Computed band gaps for crystals that contain germanium

For 6 crystals that contain germanium, we calculated the band gaps with HSEsol, using the unnamed code. The results are collected in the table below. The geometries were taken from a preceding relaxation with rVV10. Only the mean atomic mass is not a computed quantity here, as it is determined by the formula.

```
crystal            mean atomic mass (u)  band gap (eV)
InGe2SbTe5 (P3m1)                113.32          0.436
V2Ge2Te5 (P3m1)                   98.35          0.000
GaGe2SbSe5 (P3m1)                 81.29          0.480
NiGeSe2 (P4mm)                    72.32          0.000
ScGeSbS4 (R3m)                    52.51          0.676
ZnGeO2 (P4/nmm)                   42.50          2.426
```

A higher mean atomic mass is mostly accompanied by a smaller band gap in this set, though not in every case. An example that departs from the trend is InGe2SbTe5. Its mean atomic mass of 113.32 u lies above the 72.32 u of NiGeSe2, yet its band gap is larger: 0.436 eV against 0.000 eV. Calculations of this kind do not show whether all of these crystals can be made, and some of them exist only on paper.